The values in this table come from LDA calculations in GPAW 26.7.0 and cover the mean nearest-neighbour distance and longitudinal speed of sound of 8 crystals that contain tellurium.

```
crystal        structure  mean nearest-neighbour distance (Å)  longitudinal speed of sound (km/s)
CeTe           CsCl type                                 3.25                                 3.8
GaTe           rock salt                                 2.87                                 3.7
MgHg2Te3            P3m1                                 2.77                                 3.0
Cd3HgTe2Se2         Pmm2                                 2.67                                 3.3
ZnTe         zinc blende                                 2.59                                 3.9
ZnTe            wurtzite                                 2.59                                 3.8
Zn2TeSe             P3m1                                 2.46                                 4.1
CuBTe2             I-42d                                 2.32                                 4.8
```

CuBTe2 marks the lower end of the mean nearest-neighbour distance values with 2.32 Å, and CeTe the upper end with 3.25 Å. A higher longitudinal speed of sound tends to go with a smaller mean nearest-neighbour distance in this table. CeTe departs from this tendency: its longitudinal speed of sound is higher than that of Cd3HgTe2Se2 (3.8 km/s against 3.3 km/s), yet its mean nearest-neighbour distance is larger (3.25 Å against 2.67 Å).